Films that contain scandium: density of states near the Fermi level and work function from calculation

The table below lists the density of states near the Fermi level and work function of 11 films that contain scandium, all calculated with PBEsol in SIESTA. The structures themselves come from an earlier relaxation with PBE.

\begin{tabular}{lrrrr}
\hline
crystal & crystal structure & film & DOS within 0.2 eV of the Fermi level (states/eV per atom) & work function (eV) \\
\hline
ScSe(110) & – & 12 Å, Se at the surface & 0.57 & 2.978 \\
ScAl2P3(11-20) & P-6m2 & 7.3 Å & 0.27 & 4.616 \\
Y3Sc5In2N10(100) & – & 8 Å, In at the surface & 0.21 & 4.332 \\
ScBN2(001) & C2/m & 4.9 Å & 0.15 & 4.667 \\
YScSb2(001) & – & 12 Å, Y at the surface & 0.19 & 4.019 \\
LuScSb2(001) & – & 12 Å, Lu at the surface & 0.18 & 4.119 \\
ScSb(001) & rock salt & 11.8 Å & 0.17 & 4.232 \\
Sc3Se2S(110) & – & 12 Å, S at the surface & 0.56 & 2.756 \\
Sc4GaIn(11-20) & P-6m2 & 9.9 Å & 1.25 & 3.275 \\
Sc3TeSe2(110) & – & 12 Å, Te at the surface & 0.58 & 3.396 \\
ScRu(110) & CsCl type & 6.8 Å & 1.25 & 3.853 \\
\hline
\end{tabular}

Averaged over the 3 crystals that contain antimony, the density of states near the Fermi level comes to 0.18 states/eV per atom. For the others it is 0.60 states/eV per atom. Crystals with a higher density of states near the Fermi level tend to have a smaller work function. The rule does not hold for every pair. ScRu(110) has a higher density of states near the Fermi level than Sc3Se2S(110) (1.25 states/eV per atom against 0.56 states/eV per atom), yet a larger work function (3.853 eV against 2.756 eV). ScAl2P3(11-20) and LuScSb2(001) also go against the trend: ScAl2P3(11-20) has the higher density of states near the Fermi level, 0.27 states/eV per atom against 0.18 states/eV per atom, yet its work function is larger than that of LuScSb2(001), 4.616 eV against 4.119 eV.